**Calculated degree of spin polarisation near the Fermi level and net spin moment per atom of crystals of space group Pm-3m**

Here we list 7 crystals of space group Pm-3m together with their degree of spin polarisation near the Fermi level and net spin moment per atom. The values are results of PBE calculations that we run in FLEUR MaX-R8.1. We relax the crystal structures with PBEsol before these calculations.

```
crystal  degree of spin polarisation (%)  net moment per atom (μB)
Mn3SnC                              38.7                      0.61
HfCr3N4                             34.8                      1.02
Mn3PdN                              12.8                      1.77
Cr4CN3                              39.5                      0.81
MgCo3C                              48.3                      0.19
GaFe3C                              57.0                      0.63
ErRh3C                              91.2                      0.56
```

Of all crystals in the table, ErRh3C has the highest degree of spin polarisation near the Fermi level (91.2 %) and Mn3PdN the lowest (12.8 %). Crystals with a larger net spin moment per atom mostly have a lower degree of spin polarisation near the Fermi level. One departure is seen for Cr4CN3, whose net spin moment per atom of 0.81 μB is larger than the 0.61 μB of Mn3SnC, while its degree of spin polarisation near the Fermi level of 39.5 % is higher than the 38.7 % of Mn3SnC. Averaging the degree of spin polarisation near the Fermi level gives 29.0 % over the 3 crystals that contain nitrogen and 58.8 % over the others.